### Computed band gap and mean nearest-neighbour distance of crystals that contain yttrium

For 12 crystals that contain yttrium I ran SCAN+rVV10 calculations in VASP 6.6.1. The table gives the resulting band gap and mean nearest-neighbour distance. Unlike the other columns, the mean atomic mass needs no calculation. The formula gives it.

```
crystal	band gap (eV)	mean nearest-neighbour distance (Å)	mean atomic mass (u)
YAl3O6 (R3)	5.86	1.898	26.6
NaYO2 (R-3m)	5.10	2.334	36.0
YGaO3 (R-3c)	4.85	2.011	41.3
Ba2YSbO6 (Fm-3m)	4.71	2.207	58.1
LaYGa2O6 (R32)	4.55	2.035	46.3
Y2CN2O2 (P-3m1)	4.18	1.792	35.7
YVO4 (I4_1/amd)	3.30	1.806	34.0
YCuO2 (R-3m)	2.93	1.926	46.1
YAgO2 (R-3m)	2.89	2.099	57.2
YInSeS (R3m)	1.28	2.846	78.7
YN (P6_3/mmc)	1.10	2.314	51.5
YHfN2 (R-3m)	0.00	2.293	73.9
```

The band gap ranges from 0.00 eV for YHfN2 to 5.86 eV for YAl3O6. Crystals with a larger band gap mostly have a lower mean atomic mass. One exception: Ba2YSbO6 has a larger band gap than YCuO2, 4.71 eV against 2.93 eV, but its mean atomic mass is higher, 58.1 u against 46.1 u. Crystals that contain oxygen (9 of them) show a mean band gap of 4.26 eV. The others show 0.79 eV.